We computed formation energy and density with MACE-MPA-0 in MACE for 9 crystals of three elements, and the table gives the results.

| crystal | formation energy (eV/atom) | density (g/cm³) |
|---|---|---|
| TiSn3O8 (P3m1) | −1.83 | 2.56 |
| MgGeSb2 (R3m) | 0.00 | 4.32 |
| CdSnSe2 (P-4m2) | −0.39 | 4.70 |
| SiGe2Sn (P3m1) | 0.08 | 4.75 |
| ZnSnAs2 (I-42d) | −0.20 | 5.29 |
| Zr2HfC3 (I4/mmm) | −0.92 | 8.45 |
| Ta3Nb4P7 (C2/m) | −0.64 | 8.55 |
| FeCo2Ni (P4/mmm) | −0.01 | 8.57 |
| Ga2CoNi (P4/mmm) | −0.33 | 8.75 |

Sorting the table by density does not bring the formation energy into any clear order. For the density, the extremes are Ga2CoNi (8.75 g/cm³) and TiSn3O8 (2.56 g/cm³).